Comparing formation energy, lattice parameter c, volume per atom and maximum atomic spin moment across crystals of space group P4_2/mcm

The table lists the formation energy, lattice parameter c, volume per atom and maximum atomic spin moment of 7 crystals of space group P4_2/mcm. We calculate all values with PBE+U in VASP.

| crystal | formation energy (eV/atom) | c (Å) | volume per atom (Å³) | max. spin moment of an atom (μB) |
|---|---|---|---|---|
| RbVF6 | -3.024 | 10.231 | 18.4 | 0.0 |
| KVF6 | -3.018 | 9.932 | 16.8 | 0.0 |
| VHgF6 | -2.502 | 8.809 | 13.3 | 1.0 |
| LuNiF6 | -3.117 | 8.261 | 11.7 | 2.4 |
| LuCoF6 | -3.277 | 8.045 | 11.7 | 3.3 |
| YCoF6 | -3.277 | 8.229 | 12.3 | 3.3 |
| TaFeF6 | -2.977 | 8.483 | 12.7 | 3.8 |

If we split the table, the 3 crystals that contain vanadium reach a mean formation energy of -2.848 eV/atom, and the rest reach -3.162 eV/atom. Crystals with a larger lattice parameter c tend to have a higher formation energy as well. Compared with VHgF6, RbVF6 goes against the trend. It has a larger lattice parameter c, 10.231 Å instead of 8.809 Å, and still its formation energy of -3.024 eV/atom is lower than the -2.502 eV/atom of VHgF6.